# Calculated density, Young's modulus and bulk modulus for crystals of space group P-3m1 that contain selenium

The table lists the density, Young's modulus and bulk modulus of 15 crystals of space group P-3m1 that contain selenium, calculated with PET-OMat-S+D3(BJ) in UPET.

| crystal | density (g/cm³) | Young's modulus (GPa) | bulk modulus (GPa) |
|---|---|---|---|
| Sc2SeS2 | 2.9 | 24 | 32.74 |
| GeSn3Se6S2 | 5.6 | 37 | 28.63 |
| GaInSe2 | 5.3 | 40 | 29.61 |
| SnSeS | 5.3 | 42 | 28.02 |
| ZrSn3Se8 | 5.8 | 44 | 35.90 |
| Mg2In2Te2Se3 | 5.1 | 47 | 36.13 |
| Si2SeS3 | 3.4 | 56 | 42.26 |
| Ga4SeS3 | 4.2 | 57 | 34.86 |
| ZrSeS | 4.9 | 66 | 38.98 |
| Hf5Se2S8 | 6.6 | 69 | 41.22 |
| HfSeS | 7.0 | 70 | 41.20 |
| ZrHf3Se8 | 7.2 | 70 | 40.37 |
| W2Te3Se | 9.9 | 83 | 51.25 |
| MoSeS | 6.2 | 84 | 55.55 |
| CaMg2Se3 | 4.2 | 105 | 61.60 |

The table shows a tendency for the Young's modulus to increase with the bulk modulus. Sc2SeS2 breaks the pattern relative to SnSeS. Its bulk modulus is higher (32.74 GPa against 28.02 GPa), and still its Young's modulus is lower (24 GPa against 42 GPa). Averaged over the 3 crystals that contain tin, the Young's modulus is 41 GPa. The remaining crystals average 64 GPa. The Young's modulus peaks at 105 GPa for CaMg2Se3 and bottoms out at 24 GPa for Sc2SeS2.